The table lists the minimum direct gap, electron affinity and surface energy of 7 films that contain cadmium. All values were calculated with PBE in GPAW 26.7.0.

| crystal | crystal structure | film | minimum direct gap (eV) | electron affinity (eV) | surface energy (J/m²) |
|---|---|---|---|---|---|
| Li4CdP2(11-20) | R-3m | 4.4 Å | 1.36 | 2.426 | 0.44 |
| MgCd2Te3(11-20) | P3m1 | 4.7 Å | 2.20 | 3.390 | 0.20 |
| Cd2HgTe2Se(100) | I-4m2 | 9.2 Å | 0.91 | 4.325 | 0.18 |
| CdP2(010) | Pna2_1 | 5.5 Å | 0.89 | 3.595 | 0.62 |
| Mg3CdO4(010) | Cm | 8.4 Å | 2.02 | 3.608 | 1.08 |
| CdHgTeSe(11-20) | P3m1 | 6.8 Å | 1.36 | 4.096 | 0.15 |
| CdSnO3(001) | C2/m | 21.6 Å | 0.89 | 6.294 | 0.84 |

The highest surface energy in the table belongs to Mg3CdO4(010), at 1.08 J/m². The lowest belongs to CdHgTeSe(11-20), at 0.15 J/m². Compare the surface energy with the minimum direct gap. No clear pattern appears.